For 12 tellurium vacancies in crystals that contain selenium, the defect formation energy and density of states near the Fermi level are given in the following table. The values were obtained from calculations with PBE+D3(BJ) in GPAW 26.7.0.

| crystal | crystal structure | defect | defect formation energy (eV) | DOS within 0.4 eV of the Fermi level (states/eV per atom) |
|---|---|---|---|---|
| Mo4Te3SeS4 | P3m1 | Te vacancy (site 1 of 3), cell of 35 atoms | 2.13 | 0.128 |
| NbWTe2Se2 | P3m1 | Te vacancy (next to 3 Nb), cell of 23 atoms | 2.02 | 0.264 |
| Sn2TeSe2S | P3m1 | Te vacancy, cell of 23 atoms | 0.67 | 0.306 |
| Sn2TeSeS2 | P3m1 | Te vacancy, cell of 23 atoms | 0.61 | 0.308 |
| Hf4Te3Se3S2 | P3m1 | Te vacancy (site 2 of 3), cell of 35 atoms | 2.77 | 0.308 |
| Hf2Te3Se | P3m1 | Te vacancy (site 3 of 3), cell of 23 atoms | 1.35 | 0.334 |
| HfTeSe | P3m1 | Te vacancy, cell of 26 atoms | 2.80 | 0.337 |
| TaWTeSe3 | P3m1 | Te vacancy, cell of 23 atoms | 1.97 | 0.371 |
| WMo3Te5Se3 | Pm | Te vacancy (site 3 of 5), cell of 23 atoms | 2.92 | 0.414 |
| Zr2TeSeS2 | P3m1 | Te vacancy, cell of 23 atoms | 1.56 | 0.465 |
| NbTeSe | Cm | Te vacancy (site 1 of 3), cell of 26 atoms | 2.46 | 0.475 |
| Zr2Te3Se | P3m1 | Te vacancy (site 1 of 3), cell of 23 atoms | 2.03 | 0.506 |

The highest defect formation energy in the table is found for the Te vacancy in WMo3Te5Se3 (2.92 eV), and the lowest defect formation energy for the Te vacancy in Sn2TeSeS2 (0.61 eV). No clear relation between density of states near the Fermi level and defect formation energy can be seen in this table.

Here the defects carry no charge. Atoms are taken from or given to the pure elements when the energies are calculated.